### Computed volume per atom and Young's modulus for crystals with the fcc structure

We worked through 7 crystals with the fcc structure in VASP, computing the volume per atom and Young's modulus of each with SCAN, and the results went into the table below.

| crystal | volume per atom (Å³) | Young's modulus (GPa) |
|---|---|---|
| Zr | 23.198 | 90 |
| Au | 17.080 | 41 |
| Al | 16.055 | 60 |
| Ir | 13.582 | 665 |
| Cu | 11.268 | 168 |
| Ni | 10.334 | 317 |
| Fe | 9.838 | 526 |

When we lined up Young's modulus against volume per atom, the crystals with a higher Young's modulus mostly had a smaller volume per atom, though not in every case. Take Ir and Ni. Ir had a higher Young's modulus (665 GPa vs. 317 GPa) but a larger volume per atom (13.582 Å³ vs. 10.334 Å³), which went against the trend. Ir stood out with the highest Young's modulus of the set, 665 GPa, and Au with the lowest Young's modulus, 41 GPa.